For 8 crystals with the zinc-blende structure, the isotopically pure lattice thermal conductivity at 300 K, Debye temperature and density given below were calculated with PET-MAD-S 1.6+D3(BJ), using UPET 0.3.1.

| crystal | lattice thermal conductivity at 300 K, single isotopes (W/(m K)) | elastic Debye temperature (K) | density (g/cm³) |
|---|---|---|---|
| AlP | 121.0 | 546.39 | 2.378 |
| InP | 71.3 | 282.27 | 4.775 |
| AlAs | 90.8 | 382.69 | 3.746 |
| CdSe | 9.0 | 177.45 | 5.601 |
| SiC | 560.8 | 1104.54 | 3.252 |
| ZnO | 73.3 | 381.35 | 5.789 |
| CdTe | 5.6 | 140.27 | 5.774 |
| AlSb | 43.6 | 268.38 | 4.242 |

Of the crystals listed, ZnO has the highest density (5.789 g/cm³) and AlP the lowest (2.378 g/cm³). In general, the Debye temperature is lower where the density is higher. ZnO departs from this tendency: its density is higher than that of CdSe (5.789 g/cm³ against 5.601 g/cm³), yet its Debye temperature is higher (381.35 K against 177.45 K). Moving one element down its group gives the series AlP 2.378 g/cm³, AlAs 3.746 g/cm³, AlSb 4.242 g/cm³, along which the density rises throughout.